## Crystals that contain sulfur with their calculated band gap and density

This table gives calculated band gap and density for 6 crystals that contain sulfur. The method is PBEsol, and the calculations were done in GPAW.

| crystal | structure | band gap (eV) | density (g/cm³) |
|---|---|---|---|
| HfSnS4 | P-4m2 | 0.000 | 5.65 |
| TiMo2S4 | C2/m | 0.000 | 5.49 |
| Zn3HgS4 | P-43m | 1.272 | 5.28 |
| LiNbS2 | P-3m1 | 0.000 | 4.33 |
| CaCo2S4 | spinel | 0.777 | 3.81 |
| Al2GaInS6 | Cm | 1.471 | 3.59 |

Crystals with a higher density tend to have a smaller band gap. Not every crystal fits. Zn3HgS4 has the higher density (5.28 g/cm³, against 4.33 g/cm³ for LiNbS2) but the larger band gap (1.272 eV, against 0.000 eV). Among these crystals, HfSnS4 has the highest density (5.65 g/cm³) and Al2GaInS6 the lowest density (3.59 g/cm³).